## Log entry: electron affinity, surface energy, ionisation energy and band gap of films that contain lanthanum

This entry collects 10 films that contain lanthanum. For each one I list the electron affinity, surface energy, ionisation energy and band gap, calculated in VASP at the PBEsol level.

```
crystal          crystal structure    film  electron affinity (eV)  surface energy (J/m²)  ionisation energy (eV)  band gap (eV)
LaY3O6(010)                     Cm   7.3 Å                   1.316                  1.208                     4.1           2.76
La3YO6(010)                     Cm   3.9 Å                   1.406                  0.894                     4.3           2.89
LaLuY2O6(11-20)               P3m1   7.4 Å                   1.474                  1.271                     4.3           2.83
LaClO(100)                  P4/nmm   8.1 Å                   1.543                  0.704                     5.8           4.24
La2YCu3O6(110)                C2/m   7.2 Å                   1.707                  0.707                     4.0           2.31
LaNbO4(101)                 I4_1/a   4.9 Å                   2.543                  0.861                     6.9           4.36
LaSbO4(010)                   Pbcn  12.9 Å                   2.594                  0.984                     5.3           2.73
LaCuTeO(100)                P4/nmm   4.1 Å                   2.788                  0.589                     3.6           0.80
LaYV2O8(100)                 I-4m2   3.6 Å                   3.571                  0.569                     6.9           3.30
LaVO4(110)                I4_1/amd   7.9 Å                   4.266                  0.682                     7.2           2.91
```

On the whole the band gap goes up with the ionisation energy, with some exceptions. One exception is LaVO4(110): its ionisation energy is higher than that of LaClO(100) (7.2 eV against 5.8 eV), yet its band gap is smaller (2.91 eV against 4.24 eV).